**Calculated maximum atomic spin moment and volume per atom of crystals of space group P4/mmm**

We calculated the maximum atomic spin moment and volume per atom of 8 crystals of space group P4/mmm. The calculations used PBE and were run in VASP 6.6.1.

| crystal | max. spin moment of an atom (μB) | volume per atom (Å³) |
|---|---|---|
| Ti8Mn2NiCu | 0.0 | 14.8 |
| InNi6Sn | 0.2 | 13.1 |
| Sc5Ni15B | 0.3 | 12.5 |
| Cr5Pd15C | 3.4 | 14.8 |
| TiMn2Co4Sb | 3.5 | 13.0 |
| Mn2Cu19Rh7 | 3.7 | 12.8 |
| MnPtO2 | 4.4 | 11.7 |
| NaSmS2 | 5.2 | 23.4 |

No clear link between the maximum atomic spin moment and the volume per atom appears in these results. At the top of the range in maximum atomic spin moment is NaSmS2, with 5.2 μB. At the bottom is Ti8Mn2NiCu, with 0.0 μB. The mean maximum atomic spin moment is 0.2 μB for the 3 crystals that contain nickel, and 4.0 μB for the others.